We report the densities of states near the Fermi level of 8 crystals that contain germanium, calculated at the PBEsol level with FLEUR MaX-R8.1. The structures used here come from relaxations with r2SCAN. The mean atomic mass is not a calculated result but follows from the formula.

| crystal | mean atomic mass (u) | DOS within 0.2 eV of the Fermi level (states/eV per atom) |
|---|---|---|
| Si4GeSn3 (P3m1) | 67.64 | 0.030 |
| Mg2ZnGeO4 (P4/mmm) | 31.33 | 0.071 |
| Al3Pd4Ge (R3) | 72.41 | 0.208 |
| NiPdGe2 (Pmn2_1) | 77.59 | 0.290 |
| Ni4Si3Ge (Amm2) | 48.96 | 0.297 |
| AuGe4 (Ccce) | 97.50 | 0.399 |
| SrPd2Ge2 (I4/mmm) | 89.14 | 0.554 |
| Pt4GePb (P-6m2) | 176.69 | 0.604 |

In general, mean atomic mass and density of states near the Fermi level rise together in this set. An exception is Al3Pd4Ge, whose mean atomic mass of 72.41 u exceeds that of Ni4Si3Ge (48.96 u), yet whose density of states near the Fermi level (0.208 states/eV per atom) is lower than that of Ni4Si3Ge (0.297 states/eV per atom). With 0.604 states/eV per atom, the density of states near the Fermi level of Pt4GePb is the highest in the set. At the other end, Si4GeSn3 has 0.030 states/eV per atom.